Calculated formation energy, volume per atom and density for crystals of space group P-3m1

r2SCAN calculations in the unnamed plane-wave code gave the formation energy, volume per atom and density listed here for 10 crystals of space group P-3m1. The mean atomic mass needed no calculation beyond the formula.

\begin{tabular}{lrrrr}
\hline
crystal & formation energy (eV/atom) & volume per atom (Å³) & density (g/cm³) & mean atomic mass (u) \\
\hline
Ni2SnBi & -0.09 & 18.025 & 10.250 & 111.3 \\
Fe2Co3Ge & -0.23 & 11.563 & 8.643 & 60.2 \\
Pt2Si3 & -0.31 & 15.993 & 9.852 & 94.9 \\
Ta2NbC3 & -0.73 & 11.157 & 12.176 & 81.8 \\
YAlInN3 & -0.92 & 11.841 & 6.374 & 45.5 \\
Ti3Al2Mo & -0.43 & 15.937 & 5.097 & 48.9 \\
TiTa5C6 & -0.81 & 10.960 & 12.938 & 85.4 \\
ZrWN2 & -0.86 & 11.050 & 11.387 & 75.8 \\
Ga3Ag2 & 0.12 & 18.682 & 7.553 & 85.0 \\
Nb4Si2CN & -0.70 & 13.817 & 6.818 & 56.7 \\
\hline
\end{tabular}

Where the volume per atom was larger, the formation energy was mostly higher too. The comparison of YAlInN3 with Ta2NbC3 ran the other way. With 11.841 Å³ against 11.157 Å³, YAlInN3 had the larger volume per atom, yet its formation energy of -0.92 eV/atom was lower than the -0.73 eV/atom of Ta2NbC3. The largest volume per atom was found for Ga3Ag2, at 18.682 Å³. The smallest volume per atom was that of TiTa5C6, at 10.960 Å³.